We calculated the change in volume per atom and distance to the site's neighbours of 11 silver-doped crystals with SevenNet-l3i5+D3(BJ), using SevenNet. The results are listed below.

```
crystal	crystal structure	defect	change in volume (%)	mean distance to neighbours (Å)
CdSnP2	I-42d	Ag-doped, cell of 32 atoms	-0.75	2.508
Cd3Hg3Te4Se2	P3m1	Ag-doped, cell of 36 atoms	-0.60	2.703
GeO2	P4_2/mnm	Ag-doped, cell of 24 atoms	3.58	2.039
Cu2BrCl	P4_2cm	Ag-doped, cell of 32 atoms	1.91	2.474
CaF2	Pnma	Ag-doped, cell of 24 atoms	0.27	2.354
MgZnO2	Pmc2_1	Ag-doped, cell of 32 atoms	1.93	2.269
Zn3P2	P4_2/nmc	Ag-doped, cell of 40 atoms	0.88	2.474
Mg3SeS2	P3m1	Ag-doped, cell of 24 atoms	0.48	2.557
KMgAs	Pmmn	Ag-doped, −3% biaxial strain in the (100) plane, cell of 24 atoms	-0.51	2.783
CuInS2	I-42d	Ag-doped, cell of 32 atoms	1.95	2.500
Cd3TeSe2	P6_3mc	Ag-doped, cell of 36 atoms	-0.40	2.649
```

Of all entries, Ag-doped GeO2 has the largest change in volume per atom (3.58 %) and Ag-doped CdSnP2 the smallest change in volume per atom (-0.75 %). The change in volume per atom and the distance to the site's neighbours tend to move in opposite directions: a larger change in volume per atom usually comes with a smaller distance to the site's neighbours. Ag-doped CuInS2 and Ag-doped CaF2 go against this tendency. Ag-doped CuInS2 has the larger change in volume per atom (1.95 % against 0.27 %), yet its distance to the site's neighbours is larger: 2.500 Å against 2.354 Å. The mean change in volume per atom is -0.58 % among the 3 crystals that contain cadmium and 1.31 % among the rest.